Calculated gap between filled and empty levels and maximum atomic spin moment of point defects in crystals that contain sulfur

For 12 point defects in crystals that contain sulfur, the gap between filled and empty levels and maximum atomic spin moment were calculated with r2SCAN, using GPAW, and are collected in the table.

```
crystal	crystal structure	defect	gap between filled and empty levels (eV)	max. spin moment of an atom (μB)
Sn2SeS3	Imm2	S vacancy (site 1 of 3), cell of 23 atoms	0.00	0.00
TiSnS4	I-4	Ga-doped, cell of 30 atoms	0.00	0.10
AlAgS2	I-42d	Pb-doped, cell of 32 atoms	0.14	0.12
Mg3SeS2	P3m1	Bi-doped, cell of 24 atoms	0.00	0.26
Mg2CdSe2S	Cmc2_1	25% As	0.60	0.27
LiHS	Pmc2_1	P-doped, cell of 24 atoms	0.95	0.30
AgGaS2	I-42d	12.5% Pt	0.45	0.53
VAg3Se3S	R3m	Cl-doped, cell of 32 atoms	0.00	1.24
ZnS	P6_3mc	Rh-doped, cell of 36 atoms	0.84	1.81
Cu2ZnSnS4	I-4	Fe-doped, cell of 32 atoms	0.00	2.79
KCrS2	R-3m	Sr-doped, cell of 28 atoms	0.00	2.99
RuGeS	Pmn2_1	25% Mn	0.00	3.02
```

The largest maximum atomic spin moment in the table is found for RuGeS with 25% Mn (3.02 μB), the smallest for the S vacancy in Sn2SeS3 (0.00 μB). Across the table, the gap between filled and empty levels shows no clear dependence on the maximum atomic spin moment.